## The mean nearest-neighbour distance and band gap of crystals that contain gallium, as calculated

Below are the mean nearest-neighbour distance and band gap of 6 crystals that contain gallium, all calculated with SCAN in GPAW.

| crystal | structure | mean nearest-neighbour distance (Å) | band gap (eV) |
|---|---|---|---|
| AlGa | CsCl type | 2.7971 | 0.0 |
| GaNi | CsCl type | 2.4816 | 0.0 |
| GaInAsP | Pmm2 | 2.4585 | 0.6 |
| GaCo | CsCl type | 2.4581 | 0.0 |
| Al2Ga2AsP3 | Amm2 | 2.3809 | 1.7 |
| GaN | zinc blende | 1.9665 | 2.1 |

There is a tendency for a larger band gap to come with a smaller mean nearest-neighbour distance. Against this, GaInAsP has a larger band gap than GaCo (0.6 eV against 0.0 eV), while its mean nearest-neighbour distance is larger: 2.4585 Å against 2.4581 Å.